**Crystals that contain zirconium: effective hole mass, minimum direct gap and effective electron mass**

Calculated with PBE in SIESTA 5.4.2, the effective hole mass, minimum direct gap and effective electron mass of 13 crystals that contain zirconium are collected in the table below. Structures used here come from an earlier relaxation with PBEsol. The mean atomic mass is not a calculated result but follows from the formula.

| crystal | structure | hole mass (mₑ) | mean atomic mass (u) | minimum direct gap (eV) | electron mass (mₑ) |
|---|---|---|---|---|---|
| BaZr2PbO6 | Amm2 | 1.62 | 62.3 | 3.769 | 0.6 |
| Zr3HfO8 | R-3m | 0.71 | 48.3 | 3.752 | 0.8 |
| CaZrAl2O6 | R32 | 0.98 | 28.1 | 3.721 | 1.8 |
| ZrHfPb2O6 | I4mm | 0.59 | 78.0 | 2.638 | 0.3 |
| ZrSnPb2O6 | P4mm | 0.68 | 72.0 | 2.592 | 0.3 |
| Zr3Si3N8 | R3 | 1.51 | 33.6 | 2.451 | 1.1 |
| Sr2ZrTiO6 | P4/mmm | 1.35 | 41.0 | 2.142 | 0.6 |
| ZrHfTiO6 | P3m1 | 0.72 | 46.0 | 2.075 | 1.8 |
| ZrGe2SnO6 | Amm2 | 1.24 | 45.1 | 1.614 | 0.4 |
| ZrHf3S8 | I-42m | 0.41 | 73.6 | 1.121 | 0.2 |
| ZrPbBi2O6 | R32 | 0.62 | 81.2 | 1.105 | 2.9 |
| ZrSi7C8 | P3m1 | 1.07 | 24.0 | 1.012 | 1.0 |
| ZrSe2 | Pca2_1 | 0.28 | 83.1 | 0.782 | 1.2 |

Effective hole mass ranges from 0.28 mₑ for ZrSe2 to 1.62 mₑ for BaZr2PbO6. As a rule, a larger effective hole mass goes with a lower mean atomic mass in this table, though not in every case. Not every pair follows this. For BaZr2PbO6, the effective hole mass is larger than for CaZrAl2O6 (1.62 mₑ against 0.98 mₑ), but the mean atomic mass is higher (62.3 u against 28.1 u). The 4 crystals that contain hafnium have a mean effective hole mass of 0.61 mₑ, the others one of 1.04 mₑ.